## The minimum direct gap and electron affinity of films that contain oxygen

Using GPAW with PBEsol, the minimum direct gap and electron affinity were computed for 19 films that contain oxygen. The table below summarises the results. Prior to these calculations, PBE had been used to relax the crystal structures.

```
crystal        crystal structure                    film  minimum direct gap (eV)  electron affinity (eV)
MgSiO3(0001)                 R-3                  13.7 Å                    4.321                     1.0
Ba2TiO4(001)              I4/mmm                  13.5 Å                    1.937                     1.5
Y2Si2O7(110)                C2/m                  10.8 Å                    4.196                     2.1
ScGaO3(100)                 C2/m                   6.3 Å                    3.540                     3.2
HfTiO4(001)                 P2/c                   7.7 Å                    2.163                     4.0
Cu2O(111)                  Pn-3m                   7.5 Å                    0.523                     4.0
ZrGeO4(001)                    –  11 Å, O at the surface                    3.485                     4.1
WPbO4(001)                I4_1/a                  12.3 Å                    3.163                     4.2
ZnCdO2(11-20)               P3m1                   3.4 Å                    1.556                     4.4
HfSnO4(010)               P2_1/m                   7.0 Å                    2.850                     4.5
NbNO(110)                 I4_1md                   4.2 Å                    1.018                     4.6
CdSO4(100)                Pmn2_1                   6.6 Å                    2.962                     4.8
SiO2(110)                 C222_1                  13.2 Å                    1.615                     4.9
Ga2O3(100)                  C2/m                  18.2 Å                    1.925                     5.2
CdO(110)             zinc blende                  10.9 Å                    0.482                     5.3
TiSnO4(010)                 Cmmm                  10.1 Å                    1.318                     5.9
GeSnO4(010)               P2_1/c                   9.9 Å                    0.951                     6.6
GeO2(110)                 rutile                  15.9 Å                    1.022                     6.7
TiSiO4(100)                 Cmmm                   9.4 Å                    0.499                     7.0
```

The minimum direct gap ranged from 0.482 eV for CdO(110) to 4.321 eV for MgSiO3(0001). The table showed a tendency for the electron affinity to be smaller in crystals where the minimum direct gap was larger. This tendency did not hold for Ga2O3(100) and Cu2O(111). Although Ga2O3(100) had the larger minimum direct gap (1.925 eV against 0.523 eV), its electron affinity of 5.2 eV was larger than the 4.0 eV of Cu2O(111). The electron affinity of Ba2TiO4(001) was 1.5 eV and that of Ga2O3(100) was 5.2 eV, a clear difference, while their minimum direct gap was nearly equal at 1.937 eV and 1.925 eV.